This table brings together the mean nearest-neighbour distance and density of states near the Fermi level of 13 crystals that contain ruthenium. The numbers come from calculations with PBE in Quantum ESPRESSO.

```
crystal        structure  mean nearest-neighbour distance (Å)  DOS within 0.2 eV of the Fermi level (states/eV per atom)
Pt2Ru3            I4/mmm                                 2.70                                                        1.1
Ni2RuMo3Si3         P3m1                                 2.40                                                        0.3
Ba2VRuO6          P4/mmm                                 2.13                                                        0.3
CaRu2Ge2          I4/mmm                                 2.61                                                        0.5
BaCuRuAs2          I-4m2                                 2.66                                                        0.7
PtRu2              P-62m                                 2.70                                                        1.2
Ni2CuRu            P-6m2                                 2.54                                                        1.1
Ba2Ru2N3F3          Fmm2                                 2.24                                                        0.2
TiTaRu2             Pmma                                 2.66                                                        0.7
LaRu2        cubic Laves                                 2.88                                                        1.4
IrRuGe2           Pmc2_1                                 2.50                                                        0.4
Ti2RuBiO6             R3                                 2.03                                                        0.4
Fe2NiRu           P4/mmm                                 2.51                                                        1.6
```

The largest mean nearest-neighbour distance belongs to LaRu2 and the smallest mean nearest-neighbour distance to Ti2RuBiO6, with 2.88 Å and 2.03 Å respectively. The mean nearest-neighbour distance and the density of states near the Fermi level follow each other fairly well. A larger mean nearest-neighbour distance usually means a higher density of states near the Fermi level. Not every crystal fits, though. Pt2Ru3 has a mean nearest-neighbour distance of 2.70 Å against 2.51 Å for Fe2NiRu, but its density of states near the Fermi level, at 1.1 states/eV per atom, is lower than the 1.6 states/eV per atom of Fe2NiRu.